Bulk modulus and Young's modulus of crystals that contain cobalt, calculated values

The following table gives the bulk modulus and Young's modulus for 8 crystals that contain cobalt. These values come from MEAM calculations carried out in LAMMPS.

```
crystal             bulk modulus (GPa)  Young's modulus (GPa)
FeCo2Ni (P4/mmm)                 214.2                    236
Co2Ni3 (Immm)                    200.8                    232
FeCo3Ni (R3m)                    198.1                    213
MnFe2Co4Ni5 (Pmm2)               195.6                    221
MnFe4Co2 (Fmm2)                  185.6                    187
MnFeCoNi (P2/m)                  182.6                    174
MnFe5CoNi (P4/mmm)               174.3                    184
Al4Co (R-3m)                     105.2                    108
```

The highest bulk modulus in the set belongs to FeCo2Ni, at 214.2 GPa, while Al4Co has the lowest bulk modulus, at 105.2 GPa. A higher Young's modulus is, in most cases, accompanied by a higher bulk modulus. MnFe2Co4Ni5 departs from this trend. Its Young's modulus is higher than that of FeCo3Ni (221 GPa against 213 GPa), yet its bulk modulus is lower (195.6 GPa against 198.1 GPa).